The table gives mean nearest-neighbour distance and surface energy of 9 films with (010) faces that contain ruthenium. These are calculated values, obtained with SevenNet-l3i5 in SevenNet 0.13.0.

| crystal | crystal structure | film | mean nearest-neighbour distance (Å) | surface energy (J/m²) |
|---|---|---|---|---|
| PtRu2(010) | Immm | 9.6 Å | 2.67 | 2.68 |
| RhRu3(010) | Pmmn | 6.5 Å | 2.65 | 2.47 |
| NiPtRu2(010) | C2/m | 6.7 Å | 2.50 | 2.10 |
| NiRuSiGe(010) | Pmn2_1 | 5.5 Å | 2.40 | 1.70 |
| Al6CoNi3Ru2(010) | Cmmm | 18.7 Å | 2.49 | 1.67 |
| NiRuGe2(010) | Pmn2_1 | 11.3 Å | 2.41 | 1.64 |
| Ru2AsP(010) | Pmc2_1 | 19.4 Å | 2.30 | 1.57 |
| RuGeO4(010) | Cmmm | 6.3 Å | 1.87 | 0.93 |
| NbRuO4(010) | Cmmm | 9.9 Å | 2.00 | 0.81 |

PtRu2(010) has the highest surface energy in the table, at 2.68 J/m². NbRuO4(010) has the lowest, at 0.81 J/m². In most cases, a higher surface energy goes with a larger mean nearest-neighbour distance. NiRuSiGe(010) and Al6CoNi3Ru2(010) go against this. NiRuSiGe(010) has the higher surface energy (1.70 J/m² against 1.67 J/m²), yet its mean nearest-neighbour distance is smaller: 2.40 Å against 2.49 Å.